The table lists formation energy, bulk modulus, volume per atom and Young's modulus for 11 crystals that contain scandium, calculated with PET-MAD-S 1.6 in UPET 0.3.1.

```
crystal       structure  formation energy (eV/atom)  bulk modulus (GPa)  volume per atom (Å³)  Young's modulus (GPa)
LiScBr2N2        P2_1/c                     −1.1508                37.8                  23.6                   39.1
BaScGeH           P-6m2                     −0.7046                48.5                  22.9                   77.4
LaSc2S4Br        P4/mmm                     −2.1626                54.1                  29.7                   41.8
ScAuGe     half-Heusler                     −0.7551               100.2                  20.3                  101.8
ScTaH2             Pmmm                     −0.3077               121.8                  11.3                  169.7
ScIn5N6              Cm                     −0.4145               136.2                  15.4                  141.2
Y2Sc3N5          I4/mmm                     −2.0568               163.7                  12.8                  324.8
ScAlN2            P-4m2                     −1.6572               167.0                  12.4                  180.5
Sc4InN5            I4/m                     −1.7605               187.4                  11.6                  337.4
ScInN2              P-1                     −1.0635               192.8                  11.9                  295.6
Sc3GaN4            R-3m                     −1.7129               214.8                  10.8                  326.2
```

- Of all entries, LiScBr2N2 shows the lowest Young's modulus, 39.1 GPa, and Sc4InN5 the highest Young's modulus, 337.4 GPa.
- Crystals with a higher Young's modulus tend to have a higher bulk modulus as well.
- Exceptions exist, among them BaScGeH and LaSc2S4Br. The Young's modulus of BaScGeH is higher (77.4 GPa versus 41.8 GPa), while its bulk modulus is lower (48.5 GPa versus 54.1 GPa).
- The 7 crystals that contain nitrogen have a mean Young's modulus of 235.0 GPa, the rest 97.7 GPa.